Calculated maximum gap near the Fermi level and distance to the site's neighbours for point defects in crystals that contain cadmium

For 8 point defects in crystals that contain cadmium, the maximum gap near the Fermi level and distance to the site's neighbours given here were computed at the PBEsol level using VASP 6.6.1.

\begin{tabular}{lrrrr}
\hline
crystal & crystal structure & defect & max. gap near the Fermi level (eV) & mean distance to neighbours (Å) \\
\hline
CdSnO3 & C2/m & 16.7\% Sb & 0.6 & 2.0496 \\
Cd6Se5S & Cm & 10\% Cl & 0.5 & 2.7676 \\
SrCd2As2 & P-3m1 & La-doped, cell of 30 atoms & 0.3 & 3.0951 \\
CaCdMo2O8 & I-4 & Nb-doped, cell of 24 atoms & 2.5 & 1.8677 \\
Zn4CdS5 & I-4m2 & 25\% Li & 2.0 & 2.4376 \\
MgCdHgTe3 & P3m1 & Li-doped, cell of 24 atoms & 0.4 & 2.6975 \\
Mg3CdF8 & Cmcm & In-doped, cell of 24 atoms & 3.8 & 2.1917 \\
CdSe & zinc blende & Te-doped, cell of 32 atoms & 0.5 & 2.7786 \\
\hline
\end{tabular}

Taken as a whole, the entries with a larger distance to the site's neighbours show a smaller maximum gap near the Fermi level in most cases. A case that does not fit is the comparison of Te-doped CdSe (distance to the site's neighbours 2.7786 Å, maximum gap near the Fermi level 0.5 eV) with Li-doped MgCdHgTe3 (distance to the site's neighbours 2.6975 Å, maximum gap near the Fermi level 0.4 eV), where the larger distance to the site's neighbours is accompanied by a larger maximum gap near the Fermi level. The maximum gaps near the Fermi level range from 0.3 eV for La-doped SrCd2As2 to 3.8 eV for In-doped Mg3CdF8.